# Computed density of states near the Fermi level and work function for films that contain scandium

For 18 films that contain scandium, we calculated the density of states near the Fermi level and work function with LDA, using VASP. The results are collected in the table below. The calculations start from structures that had been relaxed with PBEsol.

| crystal | crystal structure | film | DOS within 0.2 eV of the Fermi level (states/eV per atom) | work function (eV) |
|---|---|---|---|---|
| ScN(110) | rock salt | 7.9 Å | 0.139 | 3.5 |
| ScAs(001) | – | 14 Å, Sc at the surface | 0.141 | 4.6 |
| Lu2Sc3As5(001) | – | 14 Å, Lu at the surface | 0.143 | 4.4 |
| Y2Sc3As5(001) | – | 14 Å, Y at the surface | 0.143 | 4.2 |
| ScTaC2(11-20) | R-3m | 6.3 Å | 0.217 | 3.8 |
| Mg3Sc2B10(10-11) | – | 11 Å, Sc at the surface | 0.253 | 4.0 |
| Sc2ZrN3(110) | – | 10 Å, Zr at the surface | 0.390 | 3.2 |
| ScIrSi3(100) | I4mm | 8.1 Å | 0.416 | 4.7 |
| ScAl3(111) | Cu3Au type | 14.1 Å | 0.421 | 4.5 |
| Sc2TaN3(110) | – | 10 Å, Ta at the surface | 0.481 | 4.4 |
| Sc2TiN3(110) | – | 10 Å, Ti at the surface | 0.482 | 4.0 |
| ScBSe3(100) | I-4m2 | 5.4 Å | 0.512 | 5.0 |
| ScIn3(111) | Cu3Au type | 12.9 Å | 0.567 | 4.3 |
| Sc3Ti2As5(001) | – | 14 Å, Ti at the surface | 0.588 | 4.4 |
| Sc4Ta6C5(11-20) | – | 8 Å, Sc at the surface | 0.887 | 3.1 |
| ScCo2Si2(100) | I4/mmm | 3.7 Å | 0.892 | 4.7 |
| ScAg(110) | CsCl type | 14.4 Å | 1.049 | 3.8 |
| Sc3Al(111) | Cu3Au type | 10.1 Å | 1.586 | 3.9 |

For these crystals, knowing the density of states near the Fermi level says little about the work function. Of all entries, ScBSe3(100) shows the largest work function and Sc4Ta6C5(11-20) the smallest, at 5.0 eV and 3.1 eV respectively.